Table of density and minimum optical phonon frequency for elemental crystals

The table below lists density and minimum optical phonon frequency for 15 elemental crystals. All values were calculated with MACE-MPA-0 in MACE 0.3.16.

| crystal | structure | density (g/cm³) | min. optical phonon at Γ (cm⁻¹) |
|---|---|---|---|
| V | hcp | 6.2 | -99.20 |
| Ta | hcp | 16.2 | -66.13 |
| Sn | hcp | 7.2 | 19.19 |
| Yb | hcp | 7.1 | 21.06 |
| La | P6_3/mmc | 6.2 | 30.39 |
| Sn | I4_1/amd | 6.9 | 47.75 |
| Ga | Cmce | 5.7 | 61.50 |
| Er | hcp | 9.1 | 61.95 |
| Y | hcp | 4.6 | 89.83 |
| Ir | hcp | 22.1 | 99.85 |
| Al | hcp | 2.7 | 125.57 |
| Sc | hcp | 3.1 | 135.74 |
| Si | I4_1/amd | 3.1 | 141.55 |
| Be | hcp | 1.9 | 476.13 |
| C | P6_3/mmc | 3.5 | 565.03 |

Minimum optical phonon frequency and density mostly move in opposite directions. Where the minimum optical phonon frequency is higher, the density is usually lower. Ir is one case that doesn't fit. Its minimum optical phonon frequency of 99.85 cm⁻¹ is higher than the -99.20 cm⁻¹ of V. Its density of 22.1 g/cm³ is higher than the 6.2 g/cm³ of V. The highest minimum optical phonon frequency belongs to C, with 565.03 cm⁻¹. The lowest belongs to V, with -99.20 cm⁻¹. The phonon frequencies are listed in the table. Imaginary frequencies appear there with a negative sign. A structure with such a frequency is not stable in this form.